Listed are 9 elemental crystals and their density of states near the Fermi level, minimum optical phonon frequency and maximum zone-centre phonon frequency without LO shift. The calculations used PBEsol and were carried out in VASP.

| crystal | DOS within 0.2 eV of the Fermi level (states/eV per atom) | min. optical phonon at Γ (cm⁻¹) | max. phonon at Γ, no LO shift (cm⁻¹) |
|---|---|---|---|
| Ir (Fd-3m) | 1.737 | −132 | 327.1 |
| Cu (Fd-3m) | 0.328 | −58 | 412.2 |
| Ag (P6/mmm) | 0.262 | −54 | 177.7 |
| Rb (hcp) | 0.887 | 18 | 48.1 |
| Ge (I4/mmm) | 0.443 | 68 | 295.8 |
| Co (P6_3/mmc) | 0.909 | 116 | 252.3 |
| Nb (Fd-3m) | 0.987 | 120 | 354.5 |
| Rh (hcp) | 1.595 | 159 | 254.6 |
| P (R-3m) | 0.207 | 254 | 344.0 |

Knowing the minimum optical phonon frequency of a crystal here says little about its density of states near the Fermi level. Ir has the highest density of states near the Fermi level in the table, 1.737 states/eV per atom. The lowest density of states near the Fermi level belongs to P, at 0.207 states/eV per atom.

In the phonon table, imaginary frequencies are given as negative numbers. A structure with such a frequency is not stable in this form.